### Median optical transition energy and onset of strong absorption calculated for crystals that contain oxygen

For 11 crystals that contain oxygen we have calculated the median optical transition energy and onset of strong absorption with r2SCAN (shifted to the DD-PBE0 gap), using VASP 6.6.1, and the results are collected in the following table. One column stands apart: the mean atomic mass is fixed by the formula and is not a result of the calculations.

```
crystal    structure  mean atomic mass (u)  median optical transition energy (eV)  onset of absorption above 10 per μm (eV)
Zn2SiO4        I-42d                 31.83                                   14.4                                      6.72
Sr2ZrSnO6     P4/mmm                 48.12                                   11.0                                      6.46
SrCaZr2O6     P4/mmm                 40.61                                   10.2                                      6.22
Zn4SiGeO8        I-4                 35.02                                   13.6                                      5.88
SrCaSn2O6     P4/mmm                 46.11                                   11.2                                      5.88
Zn2GeO4        I-42d                 38.20                                   12.8                                      5.11
PbTiO3          P4mm                 60.61                                    7.9                                      4.76
ZrSnPb2O6     P4/mmm                 72.03                                    7.1                                      4.42
BaTi2PbO6       P4mm                 53.63                                    7.6                                      4.25
BaTiO3          P4mm                 46.64                                    8.5                                      4.18
ZrGe2SnO6     P4/mmm                 45.12                                    5.5                                      3.52
```

On the whole, the median optical transition energy is higher where the onset of strong absorption is higher. This is a tendency, not a strict law. Compare SrCaZr2O6 with Zn2GeO4. The onset of strong absorption is 6.22 eV for SrCaZr2O6 and 5.11 eV for Zn2GeO4, so that of SrCaZr2O6 is higher. Even so, the median optical transition energy of SrCaZr2O6, 10.2 eV, is lower than that of Zn2GeO4, 12.8 eV. The comparison of Sr2ZrSnO6 with Zn4SiGeO8 likewise runs against the trend. The onset of strong absorption of Sr2ZrSnO6 is higher (6.46 eV versus 5.88 eV), but its median optical transition energy of 11.0 eV is lower than the 13.6 eV of Zn4SiGeO8. It is useful to split the table. The 3 crystals that contain strontium average 6.19 eV in onset of strong absorption, while the others average 4.85 eV.